Below are 10 films that contain oxygen with their electron affinity and ionisation energy. The values come from calculations with r2SCAN, run in the unnamed code.

```
crystal          crystal structure    film  electron affinity (eV)  ionisation energy (eV)
ZnGeO3(001)                   Pnma  10.0 Å                    5.32                     7.3
Ga2O3(010)                    Pbcn   5.0 Å                    4.97                     6.8
CdSnO3(11-20)                  R3c   8.3 Å                    5.50                     6.7
MgZn2O3(010)                  Imm2  14.7 Å                    4.15                     6.3
HfO2(100)                 P4_2/nmc   7.1 Å                    1.79                     6.1
Nb2O5(010)                    Pmmn  19.3 Å                    4.43                     6.1
ScAlMgO4(11-20)                R3m   6.5 Å                    1.71                     6.0
LaYO3(11-20)                 P-3m1   7.5 Å                    1.03                     4.3
LaZnPO(100)                 P4/nmm  12.0 Å                    2.53                     4.0
Sr3SiO(001)                   Pnma   3.5 Å                    2.25                     2.5
```

Most pairs of crystals follow one pattern. The one with the larger electron affinity also has the higher ionisation energy. LaZnPO(100) and HfO2(100) go against this. The electron affinity of LaZnPO(100) is larger, 2.53 eV against 1.79 eV. Yet its ionisation energy is lower, 4.0 eV against 6.1 eV. Sr3SiO(001) and ScAlMgO4(11-20) break the tendency too. Sr3SiO(001) has the larger electron affinity, 2.25 eV against 1.71 eV. Yet its ionisation energy is lower: 2.5 eV against 6.0 eV.